# Table of minimum direct gap and ionisation energy for films that contain arsenic

Here we give the minimum direct gap and ionisation energy of 16 films that contain arsenic. The values come from HSE06@PBE calculations in GPAW. We did not relax the structures again. They had been relaxed with PBE before.

```
crystal               crystal structure    film  minimum direct gap (eV)  ionisation energy (eV)
AlGa2SbAs2(010)                    Imm2  18.8 Å                    1.111                   5.036
As2Te3(100)                        C2/m  20.9 Å                    0.954                   5.045
GaBAs2(11-20)                       R3m   3.7 Å                    2.083                   5.830
AlGa2As3(11-20)                    P3m1   4.1 Å                    2.438                   5.762
AlGa3As2P2(010)                      Cm   9.9 Å                    1.868                   5.602
LiBeAs(100)                      P4/nmm   5.6 Å                    1.345                   4.587
Al3Ga3Sb3As2P(10-10)               P31m   6.3 Å                    1.393                   5.361
AlGa2AsP2(11-20)                   P3m1   7.9 Å                    2.251                   5.777
Al5As2P3(100)                      Imm2   7.9 Å                    2.086                   6.046
Al4SbAs3(010)                        Cm  10.4 Å                    1.592                   5.528
AlGa2As2P(010)                     Imm2   4.0 Å                    2.526                   5.760
Cs6InAs3(010)                    P2_1/m  12.9 Å                    0.752                   2.193
Al3Sb2As(11-20)                    P3m1   4.3 Å                    2.319                   5.646
MgSnAs2(110)                      I-42d   8.7 Å                    1.650                   5.540
AlGaInAs3(11-20)                   P3m1   8.3 Å                    1.763                   5.465
LiGaAsI(11-20)                      R3m  10.4 Å                    1.701                   5.483
```

- Of all crystals here, AlGa2As2P(010) has the largest minimum direct gap. Its value is 2.526 eV. The smallest minimum direct gap belongs to Cs6InAs3(010), with 0.752 eV.
- As a rule, the ionisation energy is higher where the minimum direct gap is larger. The rule does not always hold.
- Compare AlGa2As2P(010) and Al5As2P3(100): minimum direct gap 2.526 eV and 2.086 eV, ionisation energy 5.760 eV and 6.046 eV. Here the crystal with the larger minimum direct gap has the lower ionisation energy, against the trend.
- A further case does not fit either. For Al3Sb2As(11-20) the minimum direct gap is 2.319 eV, and for GaBAs2(11-20) it is 2.083 eV. The minimum direct gap of Al3Sb2As(11-20) is therefore larger. Its ionisation energy, however, is lower: 5.646 eV for Al3Sb2As(11-20) and 5.830 eV for GaBAs2(11-20).
- The minimum direct gap averages 1.935 eV over the 10 crystals that contain aluminium. Over the other crystals it averages 1.414 eV.